Calculated density and mean nearest-neighbour distance for crystals that contain zirconium

For 10 crystals that contain zirconium I calculated the density and mean nearest-neighbour distance with PBEsol, using VASP. The results are in the table.

```
crystal     structure  density (g/cm³)  mean nearest-neighbour distance (Å)
ZrTa2PbSe8         Cm              6.4                                2.502
ZrNb2N3        I4/mmm              8.1                                2.178
Zr3W2Si3     P6_3/mcm              9.0                                2.664
ZrNb4N5          Immm              8.2                                2.181
Zr2AlN       P6_3/mmc              5.8                                2.429
Zr2AlWN4           Cm              8.6                                2.079
Zr2Hf3CN4         R3m             11.1                                2.257
CaZrO3           P4mm              4.2                                2.088
Zr3TaSi3Ge       Pmm2              7.3                                2.670
BaZr3Pb2O9       Amm2              7.4                                2.141
```

In this table the mean nearest-neighbour distance and the density showed no clear relation. Zr2AlWN4 and CaZrO3 had nearly the same mean nearest-neighbour distance (2.079 Å and 2.088 Å) but clearly different density: 8.6 g/cm³ against 4.2 g/cm³.

These results said nothing about whether each crystal can actually be made. Some of them exist only on paper.